The table below lists the band gap and effective electron mass of 12 crystals of space group Imm2, calculated with PBE in VASP.

| crystal | band gap (eV) | electron mass (mₑ) |
|---|---|---|
| Al2Ga3Sb2As3 | 0.308 | 0.032 |
| Si5Sn | 0.337 | 0.271 |
| Ga2InN3 | 0.566 | 0.074 |
| Al5SbP4 | 0.576 | 0.335 |
| Zn5Te2SeS2 | 0.959 | 0.102 |
| Li3SiC2 | 1.095 | 0.857 |
| ZnAl2In2CdO8 | 1.638 | 0.228 |
| Na4P3Br3 | 1.729 | 0.975 |
| SrTi2PbO6 | 2.366 | 0.823 |
| BaCaTi2O6 | 2.463 | 0.944 |
| SnSiO4 | 2.636 | 0.738 |
| LuScTa2O8 | 3.179 | 1.003 |

At 1.003 mₑ, the effective electron mass of LuScTa2O8 is the largest listed, whereas that of Al2Ga3Sb2As3, at 0.032 mₑ, is the smallest. On the whole, the effective electron mass follows the band gap. Where the band gap is larger, the effective electron mass is usually larger too. Not every pair follows it, however. For SnSiO4 the band gap is 2.636 eV and for Na4P3Br3 it is 1.729 eV, so SnSiO4 has the larger band gap, but its effective electron mass of 0.738 mₑ is smaller than the 0.975 mₑ found for Na4P3Br3. The 3 crystals that contain aluminium have a mean effective electron mass of 0.198 mₑ, while the remaining ones average 0.643 mₑ.